### Table of density of states near the Fermi level and defect formation energy for nitrogen vacancies

This table holds calculated density of states near the Fermi level and defect formation energy for 19 nitrogen vacancies. The method is PBE, the program SIESTA.

```
crystal     crystal structure                                                                defect  DOS within 0.4 eV of the Fermi level (states/eV per atom)  defect formation energy (eV)
Hf5CN4                   R-3m                             N vacancy (site 1 of 2), cell of 29 atoms                                                       0.28                          3.49
Ti5SnN6                  C2/m                   N vacancy (next to 2 Sn and 4 Ti), cell of 23 atoms                                                       0.46                          1.28
NbN                   WC type                                           N vacancy, cell of 35 atoms                                                       0.23                          1.96
HfTi2N3                  P2/m                             N vacancy (site 3 of 4), cell of 23 atoms                                                       0.41                          3.02
TiN                    I4/mmm  N vacancy, +3.6% biaxial strain in the (001) plane, cell of 31 atoms                                                       0.46                         -0.95
Zr2Hf2NbN5                R3m                   N vacancy (next to 3 Nb and 3 Zr), cell of 39 atoms                                                       0.34                          2.69
ZrTiN2                   R-3m                                           N vacancy, cell of 27 atoms                                                       0.41                          3.17
NbV2N3                  P-6m2                    N vacancy (next to 3 Nb and 3 V), cell of 23 atoms                                                       0.37                          4.23
InN                 rock salt                                           N vacancy, cell of 31 atoms                                                       0.08                          1.12
AlWCN                    P3m1                                           N vacancy, cell of 35 atoms                                                       0.35                          3.49
HfWN2                   P-6m2                                           N vacancy, cell of 35 atoms                                                       0.31                          1.35
TaNbN2                     Pm                             N vacancy (site 3 of 6), cell of 23 atoms                                                       0.25                          4.94
Ti3CN2                  P-3m1                                           N vacancy, cell of 23 atoms                                                       0.37                          3.02
TiTaCN                    R3m                                           N vacancy, cell of 27 atoms                                                       0.37                          2.32
Ti5CN4                   R-3m                             N vacancy (site 2 of 2), cell of 39 atoms                                                       0.39                          2.96
TaNbN                      Cm                             N vacancy (site 2 of 2), cell of 26 atoms                                                       0.47                          3.86
HfTiN2                 P4/mmm                   N vacancy (next to 4 Hf and 2 Ti), cell of 31 atoms                                                       0.43                          3.68
ZrN                 rock salt                                           N vacancy, cell of 31 atoms                                                       0.35                          3.60
TaWN2                    Imm2                    N vacancy (next to 2 Ta and 4 W), cell of 31 atoms                                                       0.30                          1.53
```

The defect formation energy does not follow the density of states near the Fermi level in any clear way here. The defect formation energy is highest for the N vacancy in TaNbN2 and lowest for the N vacancy in TiN, at 4.94 eV and -0.95 eV.

The defects are neutral, and their energies refer to atoms exchanged with the pure elements.